### Computed mean nearest-neighbour distance and formation energy of crystals of space group Fm-3m

Let's look at 14 crystals of space group Fm-3m. We use SevenNet with SevenNet-l3i5+D3(BJ) to calculate their mean nearest-neighbour distance and formation energy, and the table sums them up. Unlike the other columns, the mean atomic mass follows from the formula rather than from the calculations.

```
crystal    mean nearest-neighbour distance (Å)  mean atomic mass (u)  formation energy (eV/atom)
Na3Bi                                     3.23                    69                     -0.4209
Na6AgAuO2                                 2.48                    47                     -0.7743
Rb2KAsCl6                                 2.80                    50                     -1.6011
Li6CdBr8                                  2.73                    53                     -1.6151
Na6CdBr8                                  2.88                    59                     -1.6469
Ba2TiPbO6                                 2.19                    63                     -2.4876
Rb2KAsF6                                  2.35                    40                     -2.6409
Ba2LaSbO6                                 2.25                    63                     -2.7247
Ba2TiSnO6                                 2.18                    54                     -2.7613
Ba2YSbO6                                  2.23                    58                     -2.7907
SrHf2PbO6                                 2.23                    75                     -3.0333
Sr2ZrTiO6                                 2.15                    41                     -3.2541
Rb2NaAlF6                                 2.11                    33                     -3.2962
Rb2NaScF6                                 2.26                    35                     -3.4369
```

The mean nearest-neighbour distance runs from 2.11 Å for Rb2NaAlF6 up to 3.23 Å for Na3Bi. The table shows a clear tendency. Crystals whose mean nearest-neighbour distance is larger mostly have a formation energy that is higher too. Compare Rb2NaScF6 with Ba2TiSnO6. With 2.26 Å against 2.18 Å, Rb2NaScF6 has the larger mean nearest-neighbour distance, yet its formation energy of -3.4369 eV/atom comes out lower than the -2.7613 eV/atom we find for Ba2TiSnO6.

We cannot tell from calculations of this kind whether each crystal here can actually be made, and some are known only on paper.